### Point defects in crystals that contain oxygen and their maximum atomic spin moment and gap between filled and empty levels

HSE06@PBE calculations performed in GPAW provide the maximum atomic spin moment and gap between filled and empty levels of the 11 point defects in crystals that contain oxygen collected here. Prior to these calculations, all structures were relaxed with r2SCAN.

\begin{tabular}{lrrrr}
\hline
crystal & crystal structure & defect & max. spin moment of an atom (μB) & gap between filled and empty levels (eV) \\
\hline
NaNO2 & Imm2 & F-doped, cell of 32 atoms & 0.266 & 3.0 \\
NaNO3 & R-3c & 8.33\% F & 0.189 & 2.8 \\
SiO2 & C2 & 4.17\% N & 0.283 & 2.7 \\
BaSrO2 & P-6m2 & P-doped, cell of 36 atoms & 0.229 & 1.5 \\
NbSbO4 & Pna2\_1 & 12.5\% Sn & 0.256 & 1.2 \\
CaSeO4 & I4\_1/a & N-doped, cell of 24 atoms & 0.289 & 2.8 \\
YPO4 & I4\_1/amd & F-doped, cell of 36 atoms & 0.295 & 2.8 \\
ZrSiGeSnO8 & Pm & 6.25\% N & 0.311 & 2.9 \\
LiBO2 & P2\_1/c & N-doped, cell of 32 atoms & 0.301 & 3.4 \\
Li3AsO4 & Pmn2\_1 & Cl-doped, cell of 32 atoms & 0.218 & 1.6 \\
MoPO5 & P4/n & Mo vacancy, cell of 27 atoms & 1.050 & 3.0 \\
\hline
\end{tabular}

No crystal in the table exceeds the gap between filled and empty levels of N-doped LiBO2 (3.4 eV), and none falls below that of NbSbO4 with 12.5% Sn (1.2 eV). A larger maximum atomic spin moment is, for most entries, accompanied by a larger gap between filled and empty levels. NbSbO4 with 12.5% Sn and NaNO3 with 8.33% F run counter to this tendency. With 0.256 μB, NbSbO4 with 12.5% Sn has a larger maximum atomic spin moment than NaNO3 with 8.33% F with 0.189 μB, but a smaller gap between filled and empty levels: 1.2 eV compared with 2.8 eV.